### Minimum direct gaps of crystals that contain caesium

With HSE06@PBE in GPAW, the minimum direct gaps were calculated for 9 crystals that contain caesium. The table collects the results. All structures were first relaxed with PBE, and these relaxed structures were used here. Of the listed quantities, only the mean atomic mass is not a calculated result, since the formula fixes it.

```
crystal              mean atomic mass (u)  minimum direct gap (eV)
CsLiI2 (P-3m1)                       98.4                    4.377
Cs2LiLuCl6 (Fm-3m)                   66.0                    6.879
CsLiBr2 (P4/mmm)                     74.9                    4.118
Cs2PtI3Cl3 (R3m)                    105.3                    2.116
Cs2BaPbBr6 (P4/mmm)                 109.0                    3.091
Cs4BaBr6 (R-3c)                     104.4                    5.376
CsRbSn2I6 (P4/mmm)                  121.7                    0.777
CsPbBr3 (I4/mcm)                    116.0                    2.512
Cs3RbCl4 (Cmmm)                      78.2                    6.213
```

A higher mean atomic mass usually comes with a smaller minimum direct gap in this table, with some exceptions. For Cs4BaBr6 and CsLiBr2 the tendency is reversed: mean atomic mass 104.4 u against 74.9 u, minimum direct gap 5.376 eV against 4.118 eV, so Cs4BaBr6 has the higher mean atomic mass but the larger minimum direct gap. Similar mean atomic mass (105.3 u for Cs2PtI3Cl3, 104.4 u for Cs4BaBr6) goes here with a clearly different minimum direct gap (2.116 eV and 5.376 eV). Averaged over the 3 crystals that contain iodine, the minimum direct gap is 2.423 eV, against 4.698 eV for the rest.